# Crystals that contain titanium, with computed mean nearest-neighbour distance and density

For 12 crystals that contain titanium, the mean nearest-neighbour distance and density were calculated with rigid-ion Morse, using LAMMPS, and the results are collected in the following table. It should be kept in mind that the mean atomic mass depends only on the formula and is not a computed result.

```json
[
  {"crystal": "Ba4Zr3TiO12", "structure": "P4/mmm", "mean nearest-neighbour distance (Å)": 2.2246, "density (g/cm³)": 6.2, "mean atomic mass (u)": 53.1},
  {"crystal": "BaSrTi2O6", "structure": "Pmma", "mean nearest-neighbour distance (Å)": 2.1349, "density (g/cm³)": 5.6, "mean atomic mass (u)": 41.7},
  {"crystal": "Sr3Ti2O7", "structure": "I4/mmm", "mean nearest-neighbour distance (Å)": 2.1168, "density (g/cm³)": 5.0, "mean atomic mass (u)": 39.2},
  {"crystal": "SrCaTiO4", "structure": "I4mm", "mean nearest-neighbour distance (Å)": 2.0788, "density (g/cm³)": 4.3, "mean atomic mass (u)": 34.2},
  {"crystal": "TiZn3NiSiO8", "structure": "R3m", "mean nearest-neighbour distance (Å)": 1.8080, "density (g/cm³)": 5.4, "mean atomic mass (u)": 32.8},
  {"crystal": "BaTiSi3O9", "structure": "P-6c2", "mean nearest-neighbour distance (Å)": 1.7041, "density (g/cm³)": 3.6, "mean atomic mass (u)": 29.5},
  {"crystal": "ZrTiSi2O8", "structure": "P3", "mean nearest-neighbour distance (Å)": 1.6969, "density (g/cm³)": 2.2, "mean atomic mass (u)": 26.9},
  {"crystal": "Sc2TiSiO7", "structure": "Cm", "mean nearest-neighbour distance (Å)": 1.7540, "density (g/cm³)": 3.4, "mean atomic mass (u)": 25.3},
  {"crystal": "Ti3SiO8", "structure": "R-3", "mean nearest-neighbour distance (Å)": 1.9017, "density (g/cm³)": 4.4, "mean atomic mass (u)": 25.0},
  {"crystal": "LiTiFeO4", "structure": "Imm2", "mean nearest-neighbour distance (Å)": 1.9366, "density (g/cm³)": 4.2, "mean atomic mass (u)": 24.9},
  {"crystal": "TiSiO4", "structure": "R3m", "mean nearest-neighbour distance (Å)": 1.6556, "density (g/cm³)": 1.9, "mean atomic mass (u)": 23.3},
  {"crystal": "Li2TiCoO4", "structure": "P1", "mean nearest-neighbour distance (Å)": 1.9782, "density (g/cm³)": 4.2, "mean atomic mass (u)": 23.1}
]
```

At one end of the range lies Ba4Zr3TiO12, whose mean nearest-neighbour distance of 2.2246 Å is the largest in the table. At the other end lies TiSiO4, with 1.6556 Å. The density and the mean nearest-neighbour distance are seen to rise together in most cases, so that crystals with a higher density tend to show a larger mean nearest-neighbour distance. An exception to this is found in TiZn3NiSiO8 and SrCaTiO4. The density of TiZn3NiSiO8 is higher (5.4 g/cm³ against 4.3 g/cm³), yet its mean nearest-neighbour distance is smaller, at 1.8080 Å compared with 2.0788 Å.